VASP calculations with r2SCAN give the volume per atom and density of the 12 crystals of space group Amm2 listed here.

```
crystal      volume per atom (Å³)  density (g/cm³)
CsGeIBr2                    38.99             4.19
CsPbIBr2                    44.77             4.65
ZnSnAs2                     25.39             5.46
Ta3VO10                     16.30             5.48
Cu6SbAsSe8                  22.04             5.70
V2Mo2Si5Ge3                 13.66             6.60
ZrHf3Si8                    16.31             7.22
Co3Pd2RuSi3                 12.43             8.53
In2Au2SnSb                  24.85             9.62
ZrTa5NiGe2                  16.95            13.06
VW2N3                        9.72            13.11
Ta3W2N5                     10.58            15.39
```

A larger volume per atom tends to go with a lower density. An exception is In2Au2SnSb: its volume per atom is larger than that of Ta3VO10 (24.85 Å³ against 16.30 Å³), yet its density is higher (9.62 g/cm³ against 5.48 g/cm³). In2Au2SnSb is denser than Ta3VO10 despite its larger volume per atom, because its mean atomic mass is higher (144 u against 54 u). A further exception is ZrTa5NiGe2: its volume per atom is larger than that of V2Mo2Si5Ge3 (16.95 Å³ vs. 13.66 Å³), yet its density is higher (13.06 g/cm³ vs. 6.60 g/cm³). Despite a larger volume per atom, ZrTa5NiGe2 exceeds V2Mo2Si5Ge3 in density since its mean atomic mass, 133 u, is higher than 54 u. The mean volume per atom is 13.23 Å³ for the 3 crystals that contain vanadium and 23.59 Å³ for all others. The volume per atom ranges from 9.72 Å³ for VW2N3 to 44.77 Å³ for CsPbIBr2.